This table brings together 16 sheets that contain tin and reports their electron affinity and ionisation energy, which we compute with HSE06@PBE in GPAW 26.7.0. The structures we use had previously been relaxed with a different method, rev-vdW-DF2.

\begin{tabular}{lrrr}
\hline
crystal & form & electron affinity (eV) & ionisation energy (eV) \\
\hline
GeSnSb4Te8 & 2 layers & 4.1 & 4.7 \\
PtSn3Se8 & 2 layers & 4.9 & 6.2 \\
SnSb2Te4 & turned 180°, Te over Te & 4.1 & 4.9 \\
GeSnTeSe & 4 layers & 3.8 & 4.8 \\
PtSnSe4 & single layer & 4.2 & 6.0 \\
SnBiSbTe4 & 2 layers & 4.2 & 4.9 \\
SnSe & 2 layers & 3.4 & 4.6 \\
GeSnBi4Te8 & 2 layers & 4.2 & 5.0 \\
Sn4SeS3 & single layer & 3.1 & 4.5 \\
SnAsSe3 & 2 layers & 4.6 & 5.4 \\
Sn2TeSe & single layer & 3.3 & 4.3 \\
SnS & 3 layers & 3.2 & 4.6 \\
GeSnSe2 & single layer & 3.8 & 5.0 \\
MgSnO2 & 3 layers & 3.5 & 5.4 \\
Sn2SeS & 2 layers & 3.4 & 4.5 \\
Sn4TeSe2S & single layer & 3.3 & 4.3 \\
\hline
\end{tabular}

As a rule, the crystals with the higher ionisation energy also show the larger electron affinity. One exception involves MgSnO2 and SnBiSbTe4. Although MgSnO2 has the higher ionisation energy, with 5.4 eV against 4.9 eV, its electron affinity of 3.5 eV is smaller than that of SnBiSbTe4, 4.2 eV. Averaged over the 4 crystals that contain sulfur, the electron affinity comes to 3.2 eV, compared with 4.0 eV for the rest. Of all entries, PtSn3Se8 shows the largest electron affinity (4.9 eV), while Sn4SeS3 shows the smallest (3.1 eV).